Calculated values of refractive index and density for crystals that contain zirconium

Calculations with PBEsol in VASP were made for 7 crystals that contain zirconium, and the refractive index and density obtained from them are listed below.

```
crystal	structure	long-wavelength refractive index	density (g/cm³)
ZrTiPb2O6	P4/mmm	2.77	8.2
ZrGe2SnO8	C222	2.07	5.4
Ca2ZrO4	I4/mmm	2.07	3.9
BaZr2PbO6	Pmm2	2.34	7.1
BaSrZr2O6	Imm2	2.19	5.9
Zr2HfTiO8	I-4	2.39	6.9
Ba2ZrSnO6	P4/mmm	2.17	6.7
```

Of all the crystals listed, ZrTiPb2O6 had the highest density and Ca2ZrO4 the lowest. The density and the refractive index went largely together: a higher density usually came with a higher refractive index. An exception was found in BaZr2PbO6 and Zr2HfTiO8. Although the density was higher for BaZr2PbO6 (7.1 g/cm³) than for Zr2HfTiO8 (6.9 g/cm³), the refractive index of BaZr2PbO6 was lower: 2.34 against 2.39.